### Computed lattice parameter a and band gap for crystals of space group Pm-3m that contain chlorine

Below, 10 crystals of space group Pm-3m that contain chlorine with their lattice parameter a and band gap, each value calculated at the PBEsol level in GPAW.

```
crystal   a (Å)  band gap (eV)
Li4ClF3    4.42          7.270
NaLi3Cl4   5.23          5.821
Na4ClF3    4.98          5.511
Na3LiCl4   5.48          5.228
Na4Cl3F    5.44          5.016
Na4BrCl3   5.68          4.750
Ca3SbCl3   5.89          1.687
Ca3AsCl3   5.69          1.685
Ca3PCl3    5.62          1.681
Ca3BiCl3   5.94          1.674
```

Crystals with a larger lattice parameter a tend to have a smaller band gap, though not without exceptions. Ca3SbCl3 and Ca3PCl3 do not fit the tendency. The lattice parameter a of Ca3SbCl3 is larger (5.89 Å against 5.62 Å), while its band gap is larger (1.687 eV against 1.681 eV). The 4 crystals that contain calcium have a mean band gap of 1.682 eV, the rest a mean of 5.599 eV.